Using GPAW, we computed the density of states near the Fermi level and Fermi velocity of 13 crystals that contain iridium at the LDA level. The results are listed in the table. The crystal structures used in these calculations had been relaxed beforehand with PBE. Unlike the other columns, the mean atomic mass does not result from the calculations and is obtained from the formula alone.

| crystal | structure | DOS within 0.2 eV of the Fermi level (states/eV per atom) | mean Fermi velocity (×10⁵ m/s) | mean atomic mass (u) |
|---|---|---|---|---|
| Co3Ir | Cmmm | 1.460 | 2.9 | 92.3 |
| Co2NiIr | P3m1 | 1.381 | 2.4 | 92.2 |
| PtIr | C2/m | 1.298 | 3.8 | 193.7 |
| FePt2Ir | Heusler | 1.260 | 2.9 | 159.6 |
| CuAgPtIr | P3m1 | 1.196 | 2.9 | 139.7 |
| AlCo2Ir | P4/mmm | 1.146 | 2.4 | 84.3 |
| IrMo3 | Pmm2 | 1.073 | 3.5 | 120.0 |
| CuAgIrRu | P3m1 | 0.806 | 4.5 | 116.2 |
| MgIrAs2 | R3m | 0.541 | 4.7 | 91.6 |
| NbIr3 | Cu3Au type | 0.415 | 5.9 | 167.4 |
| GaIr2Sb | P-6m2 | 0.403 | 7.2 | 144.0 |
| Al3Ir | C2/m | 0.309 | 5.8 | 68.3 |
| Al2CuIr | P4/mmm | 0.286 | 6.5 | 77.4 |

The Fermi velocity and the density of states near the Fermi level are inversely correlated: where the Fermi velocity is higher, the density of states near the Fermi level is usually lower. Comparing PtIr and AlCo2Ir shows a deviation from this behaviour, since PtIr combines a higher Fermi velocity (3.8 ×10⁵ m/s against 2.4 ×10⁵ m/s) with a density of states near the Fermi level that is higher (1.298 states/eV per atom against 1.146 states/eV per atom).